## Screening results: Young's modulus, lattice parameter a and elastic constant C44 for crystals with the spinel structure that contain oxygen

We ran PBE calculations in VASP for 10 crystals with the spinel structure that contain oxygen. The table gives the resulting Young's modulus, lattice parameter a and elastic constant C44 for each of them.

| crystal | Young's modulus (GPa) | a (Å) | C44 (GPa) |
|---|---|---|---|
| Al2CuO4 | 117.56 | 8.17 | 69 |
| ZnAl2O4 | 253.73 | 8.18 | 134 |
| ZnGa2O4 | 200.66 | 8.46 | 106 |
| CdAl2O4 | 180.99 | 8.48 | 100 |
| Mg2SnO4 | 173.59 | 8.67 | 96 |
| Zn2SnO4 | 126.94 | 8.77 | 72 |
| Mg2PbO4 | 136.67 | 8.84 | 82 |
| CaRh2O4 | 90.27 | 8.94 | 59 |
| MgIn2O4 | 152.69 | 9.05 | 71 |
| In2CdO4 | 119.06 | 9.33 | 59 |

There is a general tendency for a higher Young's modulus to come with a higher elastic constant C44, with some exceptions. Not every crystal fits, though. Al2CuO4 has an elastic constant C44 of 69 GPa against 59 GPa for In2CdO4, but its Young's modulus, at 117.56 GPa, is lower than the 119.06 GPa of In2CdO4. Splitting the table helps here: crystals that contain zinc (3 of them) average 193.78 GPa in Young's modulus, the remaining ones 138.69 GPa.